A look at mean nearest-neighbour distance and density in crystals of space group I-4m2

Using GPAW and PBE, we calculated the mean nearest-neighbour distance and density for 10 crystals of space group I-4m2, and the table shows the results. The mean atomic mass is simply worked out from the formula, not calculated like the other properties.

```
crystal       mean nearest-neighbour distance (Å)  density (g/cm³)  mean atomic mass (u)
FeCoPt2                                    2.6881             15.2                   126
HfWO4                                      2.0314              9.2                    71
TaNbO4                                     2.0189              7.8                    56
PbBi2Te2S2                                 2.9527              7.1                   135
TiCu2PbO4                                  2.1025              7.0                    56
Ga2InSn3                                   2.9244              6.7                   102
Ge4SnC5                                    2.0257              6.0                    47
K3NaCu4Mo4N8                               2.1581              4.5                    45
Sc2AsPO8                                   1.7306              3.9                    27
Si3Ge2C                                    2.2121              3.8                    40
```

FeCoPt2 has the highest density in the table, at 15.2 g/cm³, and Si3Ge2C the lowest, at 3.8 g/cm³. The mean atomic mass generally follows the density. Crystals with a higher density mostly show a higher mean atomic mass, even if not all of them do.

TaNbO4 and Ga2InSn3 go against this trend. TaNbO4 has the higher density (7.8 g/cm³ against 6.7 g/cm³), yet its mean atomic mass is lower, at 56 u against 102 u. The roomier packing of Ga2InSn3 settles the comparison with TaNbO4. Its volume per atom is 25.3 Å³, while that of TaNbO4 is 12.0 Å³. Because density equals mean atomic mass over volume per atom, this outweighs the heavier atoms of Ga2InSn3, and Ga2InSn3 is the less dense crystal. HfWO4 and PbBi2Te2S2 break the pattern too: HfWO4 has the higher density (9.2 g/cm³ against 7.1 g/cm³), yet its mean atomic mass is lower than that of PbBi2Te2S2 (71 u against 135 u). Why is PbBi2Te2S2 less dense than HfWO4 when its atoms are heavier? The larger volume per atom, 31.5 Å³ against 12.9 Å³, explains it. Density is simply mean atomic mass divided by volume per atom, and here the volume wins. A similar density does not guarantee a similar mean atomic mass. PbBi2Te2S2 and TiCu2PbO4 are close in density (7.1 g/cm³ and 7.0 g/cm³) yet differ clearly in mean atomic mass (135 u and 56 u).